We report here the density, effective electron mass, band gap and mean nearest-neighbour distance of 11 crystals that contain potassium, as calculated at the WC level in Quantum ESPRESSO.

```
crystal   structure  density (g/cm³)  electron mass (mₑ)  band gap (eV)  mean nearest-neighbour distance (Å)
KI        rock salt            3.162               0.324            3.9                                 3.52
CsK2P       Heusler            3.082               0.167            1.3                                 3.49
K3Sb          Fm-3m            2.714               0.124            0.9                                 3.62
K3P           Fm-3m            2.048               0.160            1.0                                 3.39
K2BaGeO4        I-4            3.643               0.441            2.9                                 2.11
KF        rock salt            2.571               0.542            6.2                                 2.66
KCl       rock salt            2.013               0.442            5.1                                 3.13
K2GePbO4         C2            5.009               1.374            2.8                                 2.08
KNbO3           R3m            4.646               0.653            2.1                                 2.07
KBr       rock salt            2.779               0.375            4.4                                 3.29
K3Bi          Fm-3m            3.506               0.053            0.3                                 3.69
```

- In general, the mean nearest-neighbour distance tends to be smaller where the effective electron mass is larger.
- The comparison of KI with K3P runs counter to this trend. Although KI has the larger effective electron mass of the two (0.324 mₑ against 0.160 mₑ), its mean nearest-neighbour distance is larger (3.52 Å against 3.39 Å).
- With effective electron masses of 0.441 mₑ and 0.442 mₑ, K2BaGeO4 and KCl are nearly matched, but the mean nearest-neighbour distance of K2BaGeO4 is 2.11 Å and that of KCl is 3.13 Å.
- Crystals that contain oxygen, of which there are 3, show a mean effective electron mass of 0.823 mₑ, against 0.273 mₑ for the rest of the table.
- In the series KF 0.542 mₑ, KCl 0.442 mₑ, KBr 0.375 mₑ, KI 0.324 mₑ, in which a single element is replaced by the next one down its group, the effective electron mass decreases at each step.

Band gaps calculated with WC are usually smaller than measured ones.